### Volume per atom and effective electron mass for a set of crystals of space group C2/m

The table below lists 12 crystals of space group C2/m with their volume per atom and effective electron mass, all calculated with PW91 in SIESTA.

| crystal | volume per atom (Å³) | electron mass (mₑ) |
|---|---|---|
| ZrTiZn2O6 | 12.82 | 1.2 |
| ScInO3 | 13.12 | 0.4 |
| AlInO3 | 11.36 | 0.2 |
| Na5I2Cl3 | 28.09 | 0.3 |
| ScAlSb2O6 | 12.81 | 0.2 |
| ZnSiO3 | 9.81 | 0.3 |
| Ba2GePbF12 | 15.57 | 1.3 |
| ZrZnO3 | 13.68 | 0.4 |
| Pb2SO5 | 16.51 | 0.6 |
| Li2Al3AgO6 | 9.58 | 0.4 |
| Ba2SO5 | 18.29 | 0.5 |
| Li2Al3AuO6 | 10.64 | 0.7 |

The effective electron mass and the volume per atom appear unrelated in this table, at least in any clear way. If we take only the 4 crystals that contain aluminium, the mean volume per atom is 11.10 Å³. For the rest it is 15.99 Å³. Not every crystal here is known to be makeable. Calculations like these cannot show that, and some exist only on paper.